Summary of maximum gap near the Fermi level, distance to the site's neighbours and change in volume per atom across point defects in crystals that contain carbon

Below are 6 point defects in crystals that contain carbon with their maximum gap near the Fermi level, distance to the site's neighbours and change in volume per atom. All values were calculated with GFN1-xTB in tblite.

```
crystal	crystal structure	defect	max. gap near the Fermi level (eV)	mean distance to neighbours (Å)	change in volume (%)
Si5SnC6	Pm	Ga-doped, cell of 24 atoms	1.65	2.082	1.601
Si2GeC3	P3m1	Ga-doped, cell of 24 atoms	1.23	2.105	1.633
SiC	wurtzite	B-doped, −0.75% biaxial strain in the (0001) plane, cell of 36 atoms	2.30	1.744	-0.987
C	diamond	O-doped, cell of 54 atoms	2.46	1.751	1.798
GeSiC2	R3m	Ga-doped, cell of 28 atoms	0.71	2.119	1.355
Si4SnC5	R3m	Ge-doped, cell of 30 atoms	1.91	2.005	0.584
```

The table suggests that the maximum gap near the Fermi level tends to be smaller in crystals whose distance to the site's neighbours is larger, at least as a rule. O-doped C has a larger distance to the site's neighbours than B-doped SiC (1.751 Å against 1.744 Å), but its maximum gap near the Fermi level, 2.46 eV, is larger than that of B-doped SiC, 2.30 eV.